**Calculated lattice parameter a and formation energy of crystals of space group I4mm that contain oxygen**

Here the calculated lattice parameter a and formation energy are shown for 9 crystals of space group I4mm that contain oxygen. The values come from SevenNet-0+D3(BJ) calculations carried out in SevenNet 0.13.0.

```
crystal    a (Å)  formation energy (eV/atom)
ZrGePb2O6   5.67                      -2.029
NbAlPb2O6   5.58                      -2.190
BaTi2PbO6   5.57                      -2.815
Ca4SbAsO    4.58                      -1.766
BaLaScO4    4.08                      -3.361
SrLaScO4    4.03                      -3.404
LaScPbO4    3.94                      -2.870
CdSnO2      3.88                      -1.189
ZnSnO2      3.82                      -1.294
```

Of the crystals in the table, ZrGePb2O6 has the largest lattice parameter a, at 5.67 Å, and ZnSnO2 has the smallest, at 3.82 Å. There is no clear connection here between the formation energy and the lattice parameter a.

Among the crystals, 4 contain lead. Their mean lattice parameter a is 5.19 Å, compared with 4.08 Å for the remaining ones. A similar formation energy does not mean a similar lattice parameter a here. The formation energy is -2.815 eV/atom for BaTi2PbO6 and -2.870 eV/atom for LaScPbO4, while the lattice parameter a is 5.57 Å and 3.94 Å.